The table lists 6 crystals that contain boron together with their mean nearest-neighbour distance and formation energy, as calculated with revPBE in Quantum ESPRESSO.

| crystal | structure | mean nearest-neighbour distance (Å) | formation energy (eV/atom) |
|---|---|---|---|
| B2AsN | P-4m2 | 1.7922 | 0.19 |
| Cr6SiSnB | P-6 | 2.3114 | 0.04 |
| Sc6SiSnB | P-6 | 2.7166 | -0.43 |
| Hf6SiSnB | P-6 | 2.6892 | -0.47 |
| Ti6SiSnB | P-6 | 2.5311 | -0.51 |
| Zr6SiSnB | P-6 | 2.7269 | -0.53 |

B2AsN comes out on top for formation energy with 0.19 eV/atom, while Zr6SiSnB sits at the bottom with -0.53 eV/atom. As a rough rule here, the larger the mean nearest-neighbour distance, the lower the formation energy. Sc6SiSnB and Ti6SiSnB go against this. The mean nearest-neighbour distance of Sc6SiSnB is larger (2.7166 Å versus 2.5311 Å), but its formation energy, -0.43 eV/atom, is higher than the -0.51 eV/atom of Ti6SiSnB.